The table gives density and mean nearest-neighbour distance for 15 crystals that contain rhenium, calculated with r2SCAN+rVV10 in VASP.

| crystal | structure | density (g/cm³) | mean nearest-neighbour distance (Å) |
|---|---|---|---|
| Re2S4Cl5 | P1 | 3.962 | 2.1760 |
| ReW2MoTe8 | Pmm2 | 8.949 | 2.7064 |
| PdReS4 | Imma | 6.043 | 2.3840 |
| ReMo3Se8 | Imm2 | 7.402 | 2.5187 |
| Ta2ReMoP4 | Pmm2 | 10.724 | 2.4624 |
| KRe2S6 | Fd-3m | 4.428 | 2.4831 |
| ReTeS | R3m | 9.075 | 2.4981 |
| ReTeS | P-6m2 | 8.957 | 2.5510 |
| Re2Cl5O4 | P1 | 4.348 | 1.9599 |
| ReTeS | P6_3mc | 9.179 | 2.4979 |
| TaReSe2S2 | P3m1 | 8.141 | 2.4690 |
| ReTe2Cl12 | P-1 | 3.587 | 2.3446 |
| ReWMoS6 | Cm | 6.753 | 2.3927 |
| CsReO4 | I4_1/amd | 5.141 | 1.9591 |
| ReSeS | P-3m1 | 8.706 | 2.4298 |

Where the mean nearest-neighbour distance is larger, the density is mostly higher too. An exception is ReMo3Se8. Its mean nearest-neighbour distance, 2.5187 Å, is larger than that of Ta2ReMoP4, 2.4624 Å, but its density, 7.402 g/cm³, is lower than the 10.724 g/cm³ of Ta2ReMoP4. The largest mean nearest-neighbour distance is that of ReW2MoTe8, at 2.7064 Å, and the smallest is that of CsReO4, at 1.9591 Å.